We take 15 crystals that contain vanadium and compare their band gaps, calculated with HSEsol using VASP 6.6.1. Before these calculations, the structures had been relaxed with PBEsol. Mean atomic mass is read off the composition, so it is not a result of the runs.

\begin{tabular}{lrrr}
\hline
crystal & structure & band gap (eV) & mean atomic mass (u) \\
\hline
VAuSeO & Pmm2 & 0.00 & 85.72 \\
V3MoSe8 & C2/m & 0.00 & 73.38 \\
HfVN2 & P4/mmm & 0.00 & 64.36 \\
VAgSeO & Pmm2 & 0.00 & 63.45 \\
BaVO3 & cubic perovskite & 0.00 & 47.25 \\
TaV2BiO10 & P4 & 1.50 & 46.56 \\
Li2VSe2 & P-4m2 & 0.00 & 44.55 \\
YV2BiO8 & I-4m2 & 3.92 & 43.98 \\
V2Cd2O7 & C2/m & 3.79 & 39.88 \\
TaNbV2O10 & P4 & 3.00 & 38.27 \\
V2CdO6 & C2/m & 3.48 & 34.48 \\
VO2 & P4\_2/mnm & 0.00 & 27.65 \\
Na2Li2VInO6 & Cm & 4.03 & 26.80 \\
Na2CaV4O12 & P4/nbm & 4.29 & 25.36 \\
Li4VInO6 & Cm & 4.01 & 24.13 \\
\hline
\end{tabular}

On the whole, the crystals with a higher mean atomic mass are the ones with a smaller band gap. TaV2BiO10 breaks this: its mean atomic mass is higher than that of VO2, 46.56 u against 27.65 u, yet its band gap is larger, 1.50 eV against 0.00 eV. Same mean atomic mass roughly, 44.55 u for Li2VSe2 and 43.98 u for YV2BiO8, but a clear gap in band gap, 0.00 eV against 3.92 eV. Split the table: the 4 crystals that contain selenium average 0.00 eV in band gap, the remaining ones 2.55 eV.